### Calculated minimum direct gaps of crystals that contain lead

These are calculated values, not measured ones: minimum direct gaps for 8 crystals that contain lead, computed with PBE0 using PySCF 2.15.1. The crystal structures were relaxed with rev-vdW-DF2 beforehand, and these calculations use those geometries. Unlike the other columns, the mean atomic mass comes from the formula, not from the calculations.

```
crystal,minimum direct gap (eV),mean atomic mass (u)
CdPbCl4 (P2/m),5.33,76.90
CdPbBr4 (P2/m),4.60,106.54
CdPbI4 (P2/m),3.89,137.87
SnPbBr4 (P2/m),3.64,107.59
PbI2 (CdI2 type),3.54,153.67
SnPbI4 (P2/m),3.27,138.92
ZnPbSeS (P-6m2),2.03,95.90
GePbSeS (Pm),1.85,97.72
```

The mean atomic mass does not follow the minimum direct gap in any clear way across these crystals. The series CdPbCl4 5.33 eV, CdPbBr4 4.60 eV, CdPbI4 3.89 eV changes one element down a group, and the minimum direct gap decreases at every step. Averaged over the 3 entries that contain cadmium, the minimum direct gap is 4.61 eV. The remaining crystals average 2.87 eV.